**Films with (110) faces: surface energy, work function and mean nearest-neighbour distance**

For 7 films with (110) faces we have calculated the surface energy, work function and mean nearest-neighbour distance with PBE, using VASP, and the results are collected in the following table.

| crystal | crystal structure | film | surface energy (J/m²) | work function (eV) | mean nearest-neighbour distance (Å) |
|---|---|---|---|---|---|
| Ta2W(110) | P4/mmm | 9.2 Å | 2.63 | 4.7 | 2.737 |
| Al2AgPd(110) | Heusler | 4.4 Å | 0.82 | 4.6 | 2.667 |
| TiNbRu2(110) | Heusler | 6.6 Å | 2.17 | 4.5 | 2.647 |
| MoSiGe(110) | I4mm | 11.6 Å | 1.90 | 4.2 | 2.584 |
| TaTe4(110) | P4/mcc | 9.4 Å | 0.13 | 4.1 | 2.864 |
| SnS(110) | rock salt | 6.1 Å | 0.49 | 4.0 | 2.819 |
| SrMg(110) | CsCl type | 11.8 Å | 0.49 | 2.8 | 3.494 |

The table suggests that the surface energy generally runs against the mean nearest-neighbour distance: crystals whose mean nearest-neighbour distance is larger mostly have a surface energy that is lower. Ta2W(110) is one case that doesn't fit. Its mean nearest-neighbour distance of 2.737 Å is larger than the 2.584 Å of MoSiGe(110). Its surface energy of 2.63 J/m² is higher than the 1.90 J/m² of MoSiGe(110). Although the mean nearest-neighbour distance of Al2AgPd(110), 2.667 Å, is close to that of TiNbRu2(110), 2.647 Å, the surface energy of the two is clearly different: 0.82 J/m² against 2.17 J/m². In the table, SrMg(110) has the largest mean nearest-neighbour distance and MoSiGe(110) the smallest, with values of 3.494 Å and 2.584 Å respectively.